This record gives calculated distance to the site's neighbours and change in volume per atom for 13 point defects in crystals that contain oxygen. The calculations were run in SevenNet with SevenNet-l3i5.

| crystal | crystal structure | defect | mean distance to neighbours (Å) | change in volume (%) |
|---|---|---|---|---|
| HfO2 | P2_1/c | 12.5% Y | 2.30 | 2.994 |
| YScO3 | R32 | F-doped, cell of 30 atoms | 2.41 | 1.702 |
| Al2GaInO6 | Cm | Zn-doped, cell of 30 atoms | 1.96 | 2.260 |
| ZnGaTlO4 | R3m | F-doped, cell of 28 atoms | 2.04 | 1.538 |
| Hf2FeNiO6 | R3 | 12.5% Ga | 2.07 | -1.452 |
| Mg2GeSnO6 | R3 | Al-doped, cell of 40 atoms | 1.97 | -0.115 |
| TiO2 | P6_222 | 5.56% Br | 2.49 | 2.796 |
| La6In2CO | P4/mmm | N-doped, cell of 40 atoms | 2.55 | 0.263 |
| TiNiO3 | R-3 | 25% Fe | 2.14 | 0.912 |
| SrTiO3 | I4/mcm | Lu-doped, cell of 40 atoms | 2.68 | -1.260 |
| LuYTa2O8 | C2 | 12.5% F | 2.15 | 1.014 |
| YBiO4 | I4_1/amd | Pb-doped, cell of 24 atoms | 2.40 | -0.387 |
| ZrO2 | Pca2_1 | Ag-doped, cell of 24 atoms | 2.28 | 0.292 |

The upper end of the change in volume per atom range was 2.994 %, for HfO2 with 12.5% Y. The lower end was -1.452 %, for Hf2FeNiO6 with 12.5% Ga. Across these crystals, the distance to the site's neighbours gave no useful indication of the change in volume per atom. A pair with almost equal distance to the site's neighbours but distinct change in volume per atom was F-doped YScO3 and Pb-doped YBiO4: 2.41 Å and 2.40 Å, against 1.702 % and -0.387 %.